### Calculated band gaps of crystals of space group C2/m

The table lists the band gaps of 9 crystals of space group C2/m, as calculated with LAK in VASP. All structures had been relaxed beforehand, with PBEsol. The mean atomic mass column is obtained from the formula alone, not from the calculations.

| crystal | band gap (eV) | mean atomic mass (u) |
|---|---|---|
| Sc4GeO8 | 4.2 | 29 |
| LiNbO3 | 4.1 | 30 |
| LiNbS3 | 0.8 | 39 |
| TiSn3O8 | 2.7 | 44 |
| AgPS3 | 1.6 | 47 |
| LiNbSe3 | 0.0 | 67 |
| Ta5MoC6 | 0.0 | 89 |
| Hf6C5 | 0.0 | 103 |
| TaAl | 0.0 | 104 |

A steady fall in band gap is seen down the group: LiNbO3 4.1 eV, LiNbS3 0.8 eV, LiNbSe3 0.0 eV. Band gap and mean atomic mass tend to run in opposite directions: where the band gap is larger, the mean atomic mass is mostly lower. This does not hold for every pair. TiSn3O8 has a larger band gap than LiNbS3 (2.7 eV against 0.8 eV), but a higher mean atomic mass (44 u against 39 u).